The volume per atom, density of states near the Fermi level and density shown below were not measured but calculated, with PBEsol in Quantum ESPRESSO 7.5, for 15 crystals that contain palladium. We should keep in mind that the mean atomic mass is fixed by the formula and is therefore not a calculated result.

| crystal | structure | volume per atom (Å³) | DOS within 0.2 eV of the Fermi level (states/eV per atom) | density (g/cm³) | mean atomic mass (u) |
|---|---|---|---|---|---|
| Ba2PdO3 | Immm | 17.2 | 0.16 | 6.90 | 71.51 |
| SrPd2As2 | P4/nmm | 19.5 | 0.50 | 7.66 | 90.06 |
| NiPd2IrSi4 | Pm | 13.8 | 0.23 | 8.67 | 72.01 |
| BePd | CsCl type | 11.0 | 0.40 | 8.74 | 57.72 |
| Pd3PtSi3Ge | Pm | 14.9 | 0.28 | 9.32 | 83.90 |
| NaLiPd6 | C2/m | 14.7 | 1.17 | 9.43 | 83.56 |
| CoPd3Ge2 | Amm2 | 14.4 | 0.92 | 10.07 | 87.24 |
| CuPd2Sb | P3m1 | 16.4 | 0.46 | 10.09 | 99.54 |
| MnNiPd2 | Pmm2 | 13.3 | 1.18 | 10.19 | 81.62 |
| FeCoPd2 | P2/m | 13.0 | 0.94 | 10.43 | 81.90 |
| PdPtGe2 | Pmn2_1 | 16.0 | 0.26 | 11.61 | 111.69 |
| PdRh | R-3m | 14.1 | 1.71 | 12.36 | 104.66 |
| InAuPd6 | P4/mmm | 15.4 | 0.93 | 12.84 | 118.79 |
| TaPd3 | Cu3Au type | 15.0 | 1.59 | 13.81 | 125.05 |
| PdPt2 | Immm | 14.8 | 1.83 | 18.56 | 165.53 |

There is a clear trend between the density of states near the Fermi level and the density. On the whole, the crystals with a higher density of states near the Fermi level also show a higher density. Not every pair follows the trend, however. NaLiPd6 has a higher density of states near the Fermi level than PdPtGe2, with 1.17 states/eV per atom compared with 0.26 states/eV per atom, but its density of 9.43 g/cm³ is lower than the 11.61 g/cm³ of PdPtGe2. Of all the crystals listed, PdPt2 has the highest density of states near the Fermi level (1.83 states/eV per atom) and Ba2PdO3 the lowest (0.16 states/eV per atom).